For 13 crystals that contain copper we have calculated the volume per atom, density of states near the Fermi level and density with r2SCAN, using VASP, and the results are collected in the following table.

```
crystal                volume per atom (Å³)  DOS within 0.2 eV of the Fermi level (states/eV per atom)  density (g/cm³)
Al4Co2CuPt (P1)                        12.8                                                       0.65              7.9
Al5CuPt2 (Pm)                          14.6                                                       0.29              8.4
CuPdO2 (R-3m)                          11.1                                                       0.79              7.6
Sr2CuWO6 (Fm-3m)                       12.5                                                       0.20              6.9
In2CuAg (Pmm2)                         19.3                                                       0.29              8.6
MgCd2CuS4 (P3m1)                       22.6                                                       0.41              4.0
CuAuPdSn (Pmm2)                        16.4                                                       0.35             12.3
GaCu3N (Pm-3m)                         12.3                                                       0.36              7.4
Rb2Cu3S4 (Fmmm)                        24.0                                                       0.86              3.8
Ni2CuSi (Heusler)                      10.8                                                       0.49              8.1
AlCuIr (half-Heusler)                  15.0                                                       0.42             10.4
CuPd (CsCl type)                       13.3                                                       0.85             10.6
ZrCu (Cm)                              17.4                                                       0.88              7.4
```

Between the density and the density of states near the Fermi level no clear relation can be seen in this table.